**Notes on Poisson's ratio, formation energy and Debye temperature in crystals that contain lanthanum**

Below are 7 crystals that contain lanthanum with their Poisson's ratio, formation energy and Debye temperature. All values were calculated in UPET at the PET-MAD-S 1.6 level.

| crystal | Poisson's ratio | formation energy (eV/atom) | elastic Debye temperature (K) |
|---|---|---|---|
| LaAs (rock salt) | 0.2063 | -1.83 | 289.69 |
| La3AlN (Pm-3m) | 0.2242 | -0.91 | 304.97 |
| La2YCd3 (P-3m1) | 0.3515 | -0.37 | 173.94 |
| LaSiGe (I-4m2) | 0.3459 | -0.71 | 229.51 |
| KLaTe2 (R-3m) | 0.2370 | -1.80 | 179.99 |
| LaS (rock salt) | 0.2935 | -2.45 | 318.38 |
| La4Mg3InAg8 (Pm-3m) | 0.4722 | -0.30 | 81.49 |

Where the formation energy is higher, the Debye temperature tends to be lower. The trend fails for La3AlN and LaAs. Although the formation energy of La3AlN is higher (-0.91 eV/atom, against -1.83 eV/atom), its Debye temperature is higher, at 304.97 K against 289.69 K.